### Crystals of space group P6_3/mmc: mean nearest-neighbour distance, band gap and density

For 7 crystals of space group P6_3/mmc, the mean nearest-neighbour distance, band gap and density were calculated with PBEsol+D3(BJ), using SIESTA, and the results are collected in the table.

```
crystal,mean nearest-neighbour distance (Å),band gap (eV),density (g/cm³)
Zn2Al2O5,1.91,2.3,4.82
GaSe,2.45,0.9,5.19
InTe,2.80,0.2,5.94
LuGaO3,1.98,2.3,8.25
InSe,2.65,0.4,5.65
AlInO3,1.94,2.2,5.77
PF5,1.58,7.1,2.90
```

As a rule, where the mean nearest-neighbour distance is larger, the band gap is smaller. The mean nearest-neighbour distance of LuGaO3 is larger than that of AlInO3, 1.98 Å compared with 1.94 Å, and still its band gap is larger: 2.3 eV for LuGaO3, 2.2 eV for AlInO3.